The following table gives calculated values for 18 crystals that contain zirconium: the volume per atom and density, obtained with SevenNet-l3i5 in SevenNet 0.13.0. The mean atomic mass is simply worked out from the formula, not obtained from the calculations.

| crystal | structure | volume per atom (Å³) | mean atomic mass (u) | density (g/cm³) |
|---|---|---|---|---|
| ZrCdSeC | P3m1 | 23.81 | 73.7 | 5.14 |
| ZrSi3O8 | Fmm2 | 21.01 | 25.3 | 2.00 |
| ZrSiGe2O8 | P3 | 20.21 | 32.7 | 2.69 |
| ScZr3S4 | Pm-3m | 18.01 | 55.9 | 5.15 |
| Zr7NbC4 | R3m | 17.54 | 65.0 | 6.15 |
| Sr3Zr2O7 | I4/mmm | 15.47 | 46.4 | 4.99 |
| PbZrO3 | Amm2 | 15.24 | 69.3 | 7.55 |
| Sr3ZrHfO7 | I4mm | 15.22 | 53.7 | 5.86 |
| BaSrZr2O6 | Amm2 | 15.12 | 50.3 | 5.53 |
| Zr2GaFe3 | P6_3/mmc | 14.99 | 70.0 | 7.75 |
| SrZrO3 | Pnma | 14.33 | 45.4 | 5.26 |
| ZrH | P4_2/mmc | 13.24 | 46.1 | 5.78 |
| Zr2CN | R-3m | 12.74 | 52.1 | 6.79 |
| ZrHfN2 | R-3m | 11.98 | 74.4 | 10.32 |
| ZrTaCN | P4/mmm | 11.76 | 74.5 | 10.53 |
| Zr2HfTiO8 | P-4m2 | 11.23 | 44.7 | 6.62 |
| ZrHf2SnO8 | R3m | 11.16 | 57.9 | 8.62 |
| ZrNb2O6 | Immm | 10.97 | 41.4 | 6.27 |

The largest volume per atom belongs to ZrCdSeC, at 23.81 Å³. The smallest volume per atom belongs to ZrNb2O6, at 10.97 Å³. On the whole, the density and the volume per atom move in opposite directions: where the density is higher, the volume per atom is mostly smaller. The trend does not hold for PbZrO3 and ZrH. Although PbZrO3 has the higher density, 7.55 g/cm³ compared with 5.78 g/cm³, its volume per atom of 15.24 Å³ is larger than that of ZrH, 13.24 Å³. Why is PbZrO3 denser than ZrH when its volume per atom is larger? Its atoms are heavier on average, 69.3 u compared with 46.1 u, and that outweighs the extra volume. Compare ZrCdSeC and ScZr3S4. With a density of 5.14 g/cm³ and 5.15 g/cm³, they are almost alike in this respect, yet the volume per atom is 23.81 Å³ for ZrCdSeC and 18.01 Å³ for ScZr3S4.